Using VASP at the PBEsol level, we obtain the formation energy, volume per atom, density and density of states near the Fermi level of 14 crystals of space group P4/nmm that contain oxygen, listed in the table.

| crystal | formation energy (eV/atom) | volume per atom (Å³) | density (g/cm³) | DOS within 0.2 eV of the Fermi level (states/eV per atom) |
|---|---|---|---|---|
| NdFePO | -2.0075 | 14.50 | 7.1 | 1.807 |
| NdAuSO | -1.8120 | 16.92 | 9.6 | 1.553 |
| CeMnSbO | -1.6124 | 17.72 | 7.8 | 1.315 |
| LaFePO | -2.0490 | 15.78 | 6.4 | 0.422 |
| LaNiAsO | -1.9424 | 16.85 | 7.1 | 0.414 |
| LuFePO | -2.1334 | 13.34 | 8.6 | 0.413 |
| CuSnO2 | -0.9148 | 15.83 | 5.6 | 0.340 |
| Sb2PClO | -0.6524 | 20.38 | 5.3 | 0.186 |
| Sb2PBrO | -0.6156 | 21.73 | 5.7 | 0.180 |
| ZnCdO2 | -0.8497 | 14.34 | 6.1 | 0.179 |
| Sb2POF | -0.9493 | 16.95 | 6.1 | 0.152 |
| ZnGeO2 | -1.0975 | 14.59 | 4.8 | 0.149 |
| AlAuSeO | -1.2817 | 15.92 | 8.3 | 0.127 |
| CuBiTeO | -0.6037 | 19.04 | 9.1 | 0.081 |

The formation energy is highest for CuBiTeO, at -0.6037 eV/atom, and lowest for LuFePO, at -2.1334 eV/atom. Crystals with a higher formation energy mostly have a lower density of states near the Fermi level. A comparison of Sb2PClO and AlAuSeO runs against this tendency. Sb2PClO has the higher formation energy of the two (-0.6524 eV/atom against -1.2817 eV/atom), while its density of states near the Fermi level (0.186 states/eV per atom) is higher than that of AlAuSeO (0.127 states/eV per atom). Grouping the 3 crystals that contain iron gives a mean formation energy of -2.0633 eV/atom. Outside this group the mean is -1.1210 eV/atom.